Calculated transverse speed of sound and mean nearest-neighbour distance of crystals of space group R3m

The table below lists the transverse speed of sound and mean nearest-neighbour distance of 8 crystals of space group R3m, as I calculated them with r2SCAN+rVV10 in the unnamed code. The mean atomic mass is listed for reference and follows from the formula alone.

| crystal | mean atomic mass (u) | transverse speed of sound (km/s) | mean nearest-neighbour distance (Å) |
|---|---|---|---|
| AlGaSbAs | 73.3 | 2.9 | 2.50 |
| AlInBiP | 95.4 | 2.2 | 2.50 |
| ZrTiSnPbO6 | 56.1 | 2.6 | 2.03 |
| AlInBiAs | 106.4 | 2.1 | 2.57 |
| ZrTiSn2O6 | 47.3 | 2.8 | 2.00 |
| GeTe | 100.1 | 2.2 | 2.81 |
| Bi5Sb3 | 176.3 | 1.5 | 3.00 |
| GaInAs2 | 83.6 | 2.5 | 2.49 |

In this table the highest transverse speed of sound belongs to AlGaSbAs, with 2.9 km/s, and the lowest transverse speed of sound to Bi5Sb3, with 1.5 km/s. I find that a higher mean atomic mass usually goes with a lower transverse speed of sound here.

I note AlGaSbAs and ZrTiSnPbO6 as one departure from the rule. The mean atomic mass of AlGaSbAs (73.3 u) is higher than that of ZrTiSnPbO6 (56.1 u), and still its transverse speed of sound, 2.9 km/s, is higher than 2.6 km/s. I split the table into the 3 crystals that contain bismuth and the others. The mean transverse speed of sound is 1.9 km/s for the first group and 2.6 km/s for the second.